Crystals with the zinc-blende structure: elastic constant C11, mean nearest-neighbour distance and elastic constant C12

The following table gives calculated values of elastic constant C11, mean nearest-neighbour distance and elastic constant C12 for 16 crystals with the zinc-blende structure. All values were obtained with PET-MAD-S 1.6 in UPET 0.3.1.

\begin{tabular}{lrrr}
\hline
crystal & C11 (GPa) & mean nearest-neighbour distance (Å) & C12 (GPa) \\
\hline
AgBr & 29.81 & 2.71 & 31.57 \\
GaSb & 74.37 & 2.66 & 35.79 \\
AlSb & 74.15 & 2.68 & 39.43 \\
GaAs & 100.54 & 2.46 & 43.85 \\
InAs & 74.41 & 2.64 & 45.51 \\
AlAs & 104.00 & 2.46 & 50.28 \\
BeSe & 129.16 & 2.24 & 50.50 \\
MgS & 72.72 & 2.45 & 50.51 \\
AlP & 122.40 & 2.37 & 58.39 \\
AgS & 71.87 & 2.45 & 67.33 \\
BAs & 251.71 & 2.07 & 67.85 \\
SnC & 202.75 & 2.19 & 99.52 \\
ZrC & 194.37 & 2.20 & 130.23 \\
CuO & 174.79 & 1.93 & 167.28 \\
TaC & 318.84 & 2.09 & 178.15 \\
MoC & 244.95 & 2.03 & 215.60 \\
\hline
\end{tabular}

AgBr stands at the upper end of the range, with a mean nearest-neighbour distance of 2.71 Å, and CuO at the lower end, with 1.93 Å. In general, the mean nearest-neighbour distance decreases as the elastic constant C12 increases, although the correspondence is not strict. AgS departs from this tendency. Its elastic constant C12 is higher than that of BeSe (67.33 GPa against 50.50 GPa), yet its mean nearest-neighbour distance is larger (2.45 Å against 2.24 Å).